Calculation setup: LDA, code PySCF 2.15.1. The table gives band gaps for 15 crystals that contain lithium. The structures had been relaxed with r2SCAN beforehand. The average atomic mass column is taken from the chemical formula, not computed.

```
crystal	band gap (eV)	mean atomic mass (u)
LiF (rock salt)	9.154	12.97
LiF (CsCl type)	7.853	12.97
LiF (zinc blende)	7.607	12.97
Li2SnN2 (P-3m1)	2.121	32.12
LiO (P6_3/mmc)	2.068	11.47
Li2HfN2 (P-3m1)	1.917	44.08
LiNbO2 (P6_3/mmc)	1.631	32.96
Li2TiN2 (P-3m1)	0.848	17.95
LiZnAs (half-Heusler)	0.526	49.08
Li5MoAs2N (P4/mmm)	0.000	32.72
Li5HfAs2N (P4/mmm)	0.000	41.89
Li5TiAs2N (P4/mmm)	0.000	27.38
Li2NbSe2 (P-4m2)	0.000	52.95
LiGa2Pd (Heusler)	0.000	63.20
LiGa2Pd (Pm-3m)	0.000	63.20
```

Sorting by mean atomic mass roughly reverses the order by band gap, with a higher mean atomic mass usually meaning a smaller band gap. Compare Li2HfN2 with Li5TiAs2N: mean atomic mass 44.08 u against 27.38 u, so Li2HfN2 has the higher mean atomic mass. Its band gap, 1.917 eV, is still larger than the 0.000 eV of Li5TiAs2N. 3 of the crystals contain fluorine. Their mean band gap is 8.205 eV, compared with 0.759 eV for the rest.